## Worked example: surface energy, density of states near the Fermi level, work function and maximum atomic spin moment for films that contain manganese

We consider 15 films that contain manganese. For each of them, surface energy, density of states near the Fermi level, work function and maximum atomic spin moment were calculated with PBE, using VASP 6.6.1.

| crystal | crystal structure | film | surface energy (J/m²) | DOS within 0.2 eV of the Fermi level (states/eV per atom) | work function (eV) | max. spin moment of an atom (μB) |
|---|---|---|---|---|---|---|
| MnFeSe2(11-20) | P-3m1 | 3.8 Å | 0.25 | 1.105 | 5.2 | 4.079 |
| MnCuSe2(11-20) | R-3m | 5.6 Å | 0.60 | 0.442 | 4.4 | 4.153 |
| KMnP(100) | P4/nmm | 3.8 Å | 0.64 | 0.569 | 3.3 | 2.990 |
| Mn2BiSb(11-20) | P-6m2 | 8.4 Å | 0.79 | 0.572 | 4.2 | 3.662 |
| MnSb(10-10) | NiAs type | 7.1 Å | 0.80 | 0.597 | 4.7 | 3.422 |
| BaMn2P2(101) | I4/mmm | 7.3 Å | 1.11 | 0.811 | 3.8 | 2.896 |
| MnZnPd4(010) | P2_1/m | 8.3 Å | 1.38 | 0.359 | 4.6 | 4.115 |
| Mn3Sn(0001) | P6_3/mmc | 8.6 Å | 1.50 | 1.071 | 4.4 | 2.955 |
| MnPt3(111) | Cu3Au type | 4.5 Å | 1.64 | 1.181 | 5.2 | 3.981 |
| MnAl2Ni(110) | P4/mmm | 7.9 Å | 1.75 | 0.535 | 4.6 | 3.027 |
| MnGaCo2(110) | Heusler | 4.0 Å | 2.03 | 1.213 | 4.4 | 3.615 |
| Ti2MnCo(110) | P4/mmm | 8.4 Å | 2.39 | 0.840 | 4.3 | 2.138 |
| MnFe2Co2(001) | C2/m | 9.1 Å | 2.50 | 1.006 | 4.3 | 2.774 |
| MnFe6(100) | C2/m | 8.9 Å | 2.62 | 1.094 | 4.2 | 2.755 |
| Mn2AlB2(100) | Cmmm | 7.2 Å | 3.11 | 0.557 | 4.5 | 2.727 |

The maximum atomic spin moment ranges from 2.138 μB for Ti2MnCo(110) to 4.153 μB for MnCuSe2(11-20). So MnCuSe2(11-20) has the largest value, and Ti2MnCo(110) has the smallest. Compare any two crystals in the table. In most cases, the one with the larger maximum atomic spin moment has the lower surface energy. MnPt3(111) and KMnP(100) run against this tendency. Although MnPt3(111) has the larger maximum atomic spin moment (3.981 μB, compared with 2.990 μB for KMnP(100)), its surface energy of 1.64 J/m² is higher than the 0.64 J/m² of KMnP(100). Likewise, MnGaCo2(110) does not follow the tendency when set beside BaMn2P2(101). Its maximum atomic spin moment of 3.615 μB is larger than the 2.896 μB of BaMn2P2(101). Its surface energy of 2.03 J/m² is nevertheless higher than the 1.11 J/m² of BaMn2P2(101).